**Computed Debye temperature and lattice parameter a for crystals with the rock-salt structure**

The Debye temperature and lattice parameter a given here for 9 crystals with the rock-salt structure are results of MACE-MPA-0+D3(BJ) calculations run in MACE 0.3.16.

| crystal | elastic Debye temperature (K) | a (Å) |
|---|---|---|
| BaSe | 223 | 6.60 |
| BaS | 257 | 6.40 |
| SrS | 341 | 5.99 |
| MgTe | 262 | 5.88 |
| CaS | 459 | 5.65 |
| CdS | 294 | 5.43 |
| SrO | 446 | 5.15 |
| CaO | 665 | 4.79 |
| ZnO | 511 | 4.30 |

As a tendency, the lattice parameter a and the Debye temperature move in opposite directions. An exception appears when SrS is compared with MgTe. With a lattice parameter a of 5.99 Å against 5.88 Å, SrS has the larger lattice parameter a, while its Debye temperature (341 K) is higher than that of MgTe (262 K).